For this report I calculated the band gaps of 6 crystals of three elements, using HSE06 in VASP 6.6.1, and the results are gathered in the table below. All structures had first been relaxed with PBEsol, and these relaxed structures were then used for the calculations. Unlike the other columns, the mean atomic mass comes straight from the formula rather than from the calculations.

```
crystal           mean atomic mass (u)  band gap (eV)
Zn5CdSb4 (P-42m)                    93          0.000
In8Sb7As (Fmm2)                    115          0.370
TiZnBr6 (R-3)                       74          1.984
SiSn6O8 (P6_3mc)                    58          2.425
Si3GeC4 (P3m1)                      26          2.886
MgGeO3 (R-3)                        29          5.776
```

Crystals whose mean atomic mass is higher mostly turn out to have a smaller band gap. One exception concerns In8Sb7As and Zn5CdSb4. The mean atomic mass is higher for In8Sb7As (115 u) than for Zn5CdSb4 (93 u), while the band gap of In8Sb7As, at 0.370 eV, is larger than that of Zn5CdSb4, at 0.000 eV.